Calculated density and mean nearest-neighbour distance of crystals of space group R3 that contain tin

This table brings together the density and mean nearest-neighbour distance of 12 crystals of space group R3 that contain tin. The numbers come from calculations with MACE-MPA-0 in MACE. The mean atomic mass listed for each crystal is fixed by its formula and is not an outcome of the calculations. Whether all of these crystals can be made is not something calculations of this kind can answer. Some exist only on paper.

```
crystal	density (g/cm³)	mean nearest-neighbour distance (Å)	mean atomic mass (u)
Sc2GeSnO6	4.9	2.1053	38
Zn2Cd2GeSn3O12	6.6	2.0380	49
Ru4GeSn3	10.4	2.5895	104
CaMgSn2O6	5.2	2.0971	40
Zr3GaMo3Sn	8.4	2.6683	94
Zn4Si2GeSnO12	5.7	1.9109	35
GaCuSn2O6	6.6	2.0310	47
Ru4Ge3Sn	10.0	2.5187	93
MgZnSn2O6	6.0	2.0595	42
Zn4SiGeSn2O12	6.3	1.9246	40
SnBiPS6	4.4	2.3653	61
ScCuSn2O6	5.9	2.0578	44
```

The largest mean nearest-neighbour distance belongs to Zr3GaMo3Sn and the smallest mean nearest-neighbour distance to Zn4Si2GeSnO12, with 2.6683 Å and 1.9109 Å respectively. Crystals with a larger mean nearest-neighbour distance mostly have a higher mean atomic mass as well, though the trend is not strict. Compare Sc2GeSnO6 with GaCuSn2O6: the mean nearest-neighbour distance is larger for Sc2GeSnO6 (2.1053 Å against 2.0310 Å), while the mean atomic mass is lower (38 u against 47 u).